The following 8 point defects in crystals that contain germanium were calculated with PBEsol in VASP. The table gives their distance to the site's neighbours and maximum gap near the Fermi level.

| crystal | crystal structure | defect | mean distance to neighbours (Å) | max. gap near the Fermi level (eV) |
|---|---|---|---|---|
| LiTaGeO5 | C2/c | In-doped, cell of 32 atoms | 2.0264 | 3.709 |
| SiGeO4 | P2_1/c | 16.7% In | 2.0663 | 2.603 |
| GeSnO4 | I-4m2 | In-doped, cell of 30 atoms | 2.1239 | 1.226 |
| ZnGeO3 | R3c | 12.5% Bi | 2.2391 | 1.156 |
| Zn2SiGeN4 | Pc | 6.25% S | 2.2583 | 2.293 |
| Si3Ge | Pm | Al-doped, cell of 24 atoms | 2.4279 | 0.230 |
| Si9Ge | I-4 | Bi-doped, cell of 40 atoms | 2.6523 | 0.336 |
| GeBiSbTe4 | – | Au-doped, sheet, cell of 28 atoms | 2.6634 | 0.384 |

- At 3.709 eV, the maximum gap near the Fermi level of In-doped LiTaGeO5 is the largest in the set. The maximum gap near the Fermi level of Al-doped Si3Ge, 0.230 eV, is the smallest.
- Ranked by distance to the site's neighbours, the crystals largely fall in the reverse order in maximum gap near the Fermi level, but the match is not exact.
- One exception is Au-doped GeBiSbTe4 compared with Al-doped Si3Ge. Its distance to the site's neighbours of 2.6634 Å exceeds the 2.4279 Å of Al-doped Si3Ge, while its maximum gap near the Fermi level of 0.384 eV is larger than the 0.230 eV of Al-doped Si3Ge.
- Crystals that contain oxygen, 4 in total, average 2.174 eV in maximum gap near the Fermi level, compared with 0.811 eV for the remaining ones.